### On the change in volume per atom and distance to the site's neighbours of point defects in crystals that contain gallium

Listed below are the change in volume per atom and distance to the site's neighbours of 9 point defects in crystals that contain gallium, each of them calculated at the LDA level with CP2K 2026.2.

```
crystal      crystal structure                      defect  change in volume (%)  mean distance to neighbours (Å)
GaN                zinc blende                    12.5% Cr                   0.1                             1.92
Ga4As3N                     Cm                    8.33% Ge                  -0.1                             2.42
AlGaInAs3                 P3m1                      25% Si                   0.4                             2.43
Al2GaAs3                  Immm                      10% Si                  -0.3                             2.56
Ga6SbAs5                  P3m1  Cd-doped, cell of 36 atoms                   0.5                             2.56
AlGa4Sb5                  Imm2                    12.5% Ge                   1.4                             2.68
Al4GaSb2As3                R3m  Sn-doped, cell of 30 atoms                   2.1                             2.72
Ga4In3As5P2                R3m                    6.67% Te                   1.9                             2.74
Ga2In3Sb4As                R3m                    16.7% Pb                   1.5                             2.90
```

The largest change in volume per atom in the table is found for Sn-doped Al4GaSb2As3, namely 2.1 %, and the smallest for Al2GaAs3 with 10% Si, namely -0.3 %. In most cases, a crystal whose distance to the site's neighbours is larger than that of another also has the larger change in volume per atom of the two, though some pairs depart from this pattern.

Al2GaAs3 with 10% Si runs against this tendency: its distance to the site's neighbours of 2.56 Å is larger than that of GaN with 12.5% Cr (1.92 Å), yet its change in volume per atom, -0.3 %, is smaller than the 0.1 % found for GaN with 12.5% Cr. Likewise, Ga2In3Sb4As with 16.7% Pb has a larger distance to the site's neighbours than Sn-doped Al4GaSb2As3, with 2.90 Å as opposed to 2.72 Å, but its change in volume per atom is smaller: 1.5 % for Ga2In3Sb4As with 16.7% Pb and 2.1 % for Sn-doped Al4GaSb2As3.